The table lists the minimum direct gaps of 12 crystals that contain scandium, as calculated with HSE03 in the unnamed plane-wave code. Relaxation of the crystal structures had been carried out with PBE before these calculations. The mean atomic mass follows from the composition and is therefore not a calculated result.

```
crystal	structure	minimum direct gap (eV)	mean atomic mass (u)
KScF4	I-4m2	8.08	26.7
Sc2AlGaO6	R3	5.98	28.3
ScN	rock salt	1.83	29.5
YSc4AlN6	C2	1.99	31.6
ScAlP2	P3m1	2.48	33.5
Sc4AlInN6	C2	2.72	33.8
Sc3AlInN5	R3m	2.69	34.7
BaLiScTeO6	F-43m	2.57	41.3
ScAlIn2N4	P-42m	2.34	44.7
ScAgO2	P6_3/mmc	3.92	46.2
ScTaO4	C2/c	5.26	48.3
ScTaPb2O6	Amm2	3.76	73.6
```

With 8.08 eV, the minimum direct gap of KScF4 is the largest in the table. That of ScN, 1.83 eV, is the smallest. No consistent connection is found here between mean atomic mass and minimum direct gap. The mean minimum direct gap is 2.31 eV among the 5 crystals that contain nitrogen and 4.58 eV among the others.